The table below contains 11 crystals that contain hafnium, together with their formation energy and density of states near the Fermi level as calculated in VASP 6.6.1 with PBEsol. Unlike the other columns, the mean atomic mass is not calculated but taken from the formula.

| crystal | formation energy (eV/atom) | mean atomic mass (u) | DOS within 0.2 eV of the Fermi level (states/eV per atom) |
|---|---|---|---|
| Hf2Ti2CrN5 (Imm2) | -1.6601 | 57 | 0.40 |
| HfPtGe2 (Pmn2_1) | -0.5468 | 130 | 0.37 |
| HfZn2Ga (P4/mmm) | -0.3772 | 95 | 0.28 |
| HfCoW (Fmmm) | -0.1801 | 140 | 0.79 |
| HfSe2 (fluorite) | -0.9614 | 112 | 0.29 |
| Hf2SiC (Pmn2_1) | -0.5465 | 99 | 0.45 |
| Hf3W2N5 (R-3m) | -1.1995 | 97 | 0.40 |
| Hf2Au (I4/mmm) | -0.4618 | 185 | 0.37 |
| HfMoCN (P4/mmm) | -0.7514 | 75 | 0.59 |
| Hf2TiSi6 (C222) | -0.5995 | 64 | 0.38 |
| HfRuSn2O6 (C2/m) | -1.7925 | 61 | 0.39 |

No clear connection between the density of states near the Fermi level and the mean atomic mass can be seen among these crystals. Among these crystals, the density of states near the Fermi level of HfCoW is the highest, at 0.79 states/eV per atom. That of HfZn2Ga is the lowest, at 0.28 states/eV per atom.